# Computed outward shift of the neighbours, defect formation energy and maximum shift of a host atom of point defects in crystals that contain phosphorus

The values below were calculated, not measured. They cover outward shift of the neighbours, defect formation energy and maximum shift of a host atom for 12 point defects in crystals that contain phosphorus and were obtained with PBEsol in VASP.

| crystal | crystal structure | defect | mean outward shift of neighbours (Å) | defect formation energy (eV) | max. shift of a host atom (Å) |
|---|---|---|---|---|---|
| Al2Ga4P3N3 | P3m1 | P vacancy (site 2 of 3), cell of 35 atoms | −0.4 | 1.3 | 0.54 |
| AlGa2In2P5 | R3m | P vacancy (site 4 of 5), cell of 29 atoms | −0.3 | 2.1 | 0.51 |
| GaAlP2 | R3m | Al vacancy, cell of 27 atoms | −0.2 | 3.0 | 0.19 |
| AlGa2In3P6 | P3m1 | Al-on-In antisite (site 3 of 3), cell of 36 atoms | −0.1 | −0.8 | 0.15 |
| CaMnCoP2 | I-4m2 | Mn vacancy, cell of 24 atoms | −0.1 | 1.2 | 0.10 |
| LaP5 | P2_1/m | La vacancy, cell of 35 atoms | 0.0 | 5.1 | 0.21 |
| ScAl2P3 | P-6m2 | Al-on-Sc antisite, cell of 24 atoms | 0.0 | 2.8 | 0.03 |
| Ga3In2As4P | R3m | As-on-In antisite (next to 1 As and 3 P), cell of 30 atoms | 0.0 | 1.7 | 0.05 |
| AlInSbP | P-4m2 | In-on-Sb antisite, cell of 32 atoms | 0.0 | 1.5 | 0.12 |
| Na3P | P6_3/mmc | P vacancy, cell of 23 atoms | 0.1 | 2.5 | 0.35 |
| In4Sb2AsP | P3m1 | Sb-on-As antisite, −0.75% biaxial strain in the (0001) plane, cell of 32 atoms | 0.1 | 0.4 | 0.12 |
| GaIn4As2P3 | R3m | In-on-P antisite (site 1 of 3), cell of 30 atoms | 0.2 | 1.5 | 0.18 |

The highest defect formation energy was found for the La vacancy in LaP5, at 5.1 eV. The lowest defect formation energy was that of the Al-on-In antisite in AlGa2In3P6, at −0.8 eV. Across these crystals, the maximum shift of a host atom showed no clear dependence on the defect formation energy. Of the crystals listed, 6 contain indium. Their mean defect formation energy was 1.1 eV, that of the others 2.6 eV.

The defects are neutral, and their energies are for atoms exchanged with the pure elements.